Summary of density of states at the Fermi level, density and volume per atom for crystals that contain germanium

Below are the density of states at the Fermi level, density and volume per atom of 7 crystals that contain germanium, as calculated using PBE in SIESTA 5.4.2.

| crystal | structure | DOS at the Fermi level (states/eV per atom) | density (g/cm³) | volume per atom (Å³) |
|---|---|---|---|---|
| GePb2C | R3m | 0.3 | 7.7 | 26.93 |
| GeSn2C | R3m | 0.2 | 5.7 | 23.49 |
| ZrTiGe2 | P-6m2 | 0.9 | 6.5 | 18.30 |
| TiNbGe2 | Amm2 | 0.5 | 7.0 | 16.95 |
| TaMoSi2Ge2 | Cm | 0.3 | 8.7 | 15.15 |
| Ni3PtGe4 | Pm | 0.4 | 9.3 | 14.72 |
| Ni3PdGe4 | Pm | 0.3 | 8.1 | 14.65 |

A higher density tends to go with a smaller volume per atom, although not in every case. Compare GePb2C with ZrTiGe2: density 7.7 g/cm³ against 6.5 g/cm³, volume per atom 26.93 Å³ against 18.30 Å³. Here the higher density comes with a larger volume per atom, contrary to the tendency. Mean atomic mass accounts for the difference. At 124.76 u, the atoms of GePb2C are heavier on average than those of ZrTiGe2 at 71.09 u, so GePb2C is denser even with its larger volume per atom.